The table lists the mean nearest-neighbour distance, Young's modulus and bulk modulus of 9 crystals that contain cadmium, calculated with MACE-MPA-0 in MACE 0.3.16. The mean atomic mass column follows directly from each formula.

```
crystal,structure,mean nearest-neighbour distance (Å),Young's modulus (GPa),bulk modulus (GPa),mean atomic mass (u)
NaGa2Cd,Heusler,3.04,24.99,33.04,68.71
CdTe,wurtzite,2.88,31.44,33.10,120.00
Cd4Te3Se,P-43m,2.78,31.88,34.13,113.93
Na4ZnCdFe2As4,I-42m,2.72,49.46,32.50,56.76
MgCd2HgS4,P1,2.52,40.30,49.72,72.24
BaCd3O4,Pm-3m,2.51,126.22,108.65,67.32
BaCdSO,Cmcm,2.47,50.84,56.41,74.45
In2CdO4,spinel,2.22,117.29,125.38,58.01
MgZn2CdGe2O8,Imm2,1.97,141.88,142.19,38.62
```

The highest bulk modulus in the table belongs to MgZn2CdGe2O8 (142.19 GPa), the lowest to Na4ZnCdFe2As4 (32.50 GPa). The tendency is clear but not strict: a larger mean nearest-neighbour distance usually means a lower bulk modulus.

CdTe goes against this: its mean nearest-neighbour distance is larger than that of Na4ZnCdFe2As4 (2.88 Å against 2.72 Å), yet its bulk modulus is higher (33.10 GPa against 32.50 GPa). Mean bulk modulus: 108.16 GPa for the 4 crystals that contain oxygen, 36.50 GPa for the rest.